I ran 10 crystals with the wurtzite structure through VASP at the r2SCAN level. The table gives their minimum direct gaps. I didn't relax the structures with the method used here. They had been relaxed with PBE beforehand. The mean atomic mass is not a result of the runs. It comes from the formula.

<table>
<tr><th>crystal</th><th>minimum direct gap (eV)</th><th>mean atomic mass (u)</th></tr>
<tr><td>BN</td><td>8.91</td><td>12.41</td></tr>
<tr><td>SiC</td><td>4.43</td><td>20.05</td></tr>
<tr><td>LiCl</td><td>6.57</td><td>21.20</td></tr>
<tr><td>BeTe</td><td>3.20</td><td>68.31</td></tr>
<tr><td>ZnSe</td><td>1.75</td><td>72.18</td></tr>
<tr><td>InP</td><td>0.95</td><td>72.90</td></tr>
<tr><td>AlSb</td><td>1.31</td><td>74.37</td></tr>
<tr><td>CdSe</td><td>1.01</td><td>95.69</td></tr>
<tr><td>ZnTe</td><td>1.71</td><td>96.49</td></tr>
<tr><td>CdTe</td><td>1.11</td><td>120.00</td></tr>
</table>

There is a rough inverse trend. A higher mean atomic mass mostly comes with a smaller minimum direct gap. It doesn't hold for every pair. ZnTe has a mean atomic mass of 96.49 u and InP one of 72.90 u. Still, the minimum direct gap of ZnTe (1.71 eV) is larger than that of InP (0.95 eV). The minimum direct gap ranges from 0.95 eV for InP to 8.91 eV for BN.